**Calculated values of formation energy and minimum direct gap for a set of crystals that contain silver**

We ran PBEsol calculations in GPAW for 16 crystals that contain silver, and the table shows the resulting formation energy and minimum direct gap.

| crystal | structure | formation energy (eV/atom) | minimum direct gap (eV) |
|---|---|---|---|
| Al2CuAgCl8 | P-4 | −1.2084 | 2.49 |
| AgSbF4 | Pmn2_1 | −1.7782 | 2.34 |
| AgReO4 | I4_1/a | −1.2557 | 1.85 |
| AgNbO3 | cubic perovskite | −1.8561 | 1.53 |
| LiAg3S2 | Ibam | −0.3587 | 1.34 |
| ScInAg2S4 | P222_1 | −0.7753 | 1.29 |
| AgI | wurtzite | −0.3468 | 1.23 |
| AlGa3Ag4S8 | C2 | −0.5775 | 1.14 |
| AgBiSCl2 | Cmcm | −0.6542 | 1.03 |
| MgAg6Cl8 | Fm-3m | −0.7214 | 0.96 |
| ZnAg6Cl8 | Fm-3m | −0.5658 | 0.96 |
| Ag6HgCl8 | Fm-3m | −0.4735 | 0.75 |
| BaAg2Se2 | I4/mmm | −0.8599 | 0.68 |
| CdAg2SiTe4 | I-4 | −0.1233 | 0.53 |
| CuAgBr2 | P-4m2 | −0.3457 | 0.33 |
| Li2AgSb | F-43m | −0.4730 | 0.23 |

- Of all entries, Li2AgSb has the smallest minimum direct gap and Al2CuAgCl8 the largest, at 0.23 eV and 2.49 eV respectively.
- The minimum direct gap mostly runs against the formation energy: when the formation energy is higher, the minimum direct gap is usually smaller.
- The trend does not hold for LiAg3S2 and BaAg2Se2. LiAg3S2 has a higher formation energy than BaAg2Se2 (−0.3587 eV/atom and −0.8599 eV/atom). Its minimum direct gap of 1.34 eV is still larger than the 0.68 eV of BaAg2Se2.